Listed here are 11 point defects in crystals that contain oxygen with their distance to the site's neighbours, maximum gap near the Fermi level and change in volume per atom, each obtained from a rev-vdW-DF2 calculation in VASP.

| crystal | crystal structure | defect | mean distance to neighbours (Å) | max. gap near the Fermi level (eV) | change in volume (%) |
|---|---|---|---|---|---|
| Li2O | antifluorite | K-doped, cell of 48 atoms | 2.35 | 4.902 | 6.21 |
| ScHO2 | Cmc2_1 | 12.5% N | 1.04 | 3.185 | 2.90 |
| AgNO2 | Imm2 | Au-doped, cell of 32 atoms | 2.27 | 1.058 | 1.83 |
| ZnCdH4O4 | P2/m | Al-doped, cell of 40 atoms | 1.94 | 1.920 | 0.82 |
| NbCl3O | P-42_1m | 12.5% N | 1.92 | 1.756 | -0.15 |
| WMoO6 | Pm | V-doped, cell of 32 atoms | 1.85 | 0.987 | -0.58 |
| Bi2BrClO2 | P4mm | Cd-doped, cell of 24 atoms | 2.38 | 2.473 | -0.79 |
| SnPb3O4 | P4mm | Ag-doped, cell of 32 atoms | 2.39 | 1.141 | -0.92 |
| TlSbO2 | P4mm | 12.5% Zn, −2.25% biaxial strain in the (001) plane | 2.08 | 0.957 | -1.38 |
| GeSnO2 | P4/nmm | F-doped, cell of 32 atoms | 2.34 | 0.641 | -1.60 |
| PbO | P4/nmm | 25% Ag | 2.14 | 0.583 | -4.54 |

For change in volume per atom, the range runs from -4.54 % for PbO with 25% Ag up to 6.21 % for K-doped Li2O. With some exceptions, the crystals whose change in volume per atom is larger also show a larger maximum gap near the Fermi level. The trend does not hold for Au-doped AgNO2 and Cd-doped Bi2BrClO2. Although Au-doped AgNO2 has the larger change in volume per atom (1.83 % against -0.79 %), its maximum gap near the Fermi level is smaller: 1.058 eV against 2.473 eV.